Computed mean nearest-neighbour distance and surface energy for films that contain titanium

Using VASP with PBE, we computed the mean nearest-neighbour distance and surface energy of 6 films that contain titanium, and the table reports the results.

| crystal | crystal structure | film | mean nearest-neighbour distance (Å) | surface energy (J/m²) |
|---|---|---|---|---|
| HfTiSi2C4(11-20) | P3m1 | 4.9 Å | 1.896 | 1.74 |
| HfTiN2(11-20) | P-6m2 | 6.1 Å | 2.045 | 2.48 |
| Sr2ZrTiO6(100) | I4/m | 11.4 Å | 2.061 | 0.93 |
| Ti2CN(10-10) | P-3m1 | 10.4 Å | 2.099 | 2.37 |
| TiTaS2(100) | Imm2 | 6.6 Å | 2.432 | 1.50 |
| TiMo(001) | P2_1/m | 5.1 Å | 2.433 | 2.30 |

The data give no clear sign that the mean nearest-neighbour distance depends on the surface energy. Of all entries, HfTiN2(11-20) shows the highest surface energy and Sr2ZrTiO6(100) the lowest, at 2.48 J/m² and 0.93 J/m² respectively.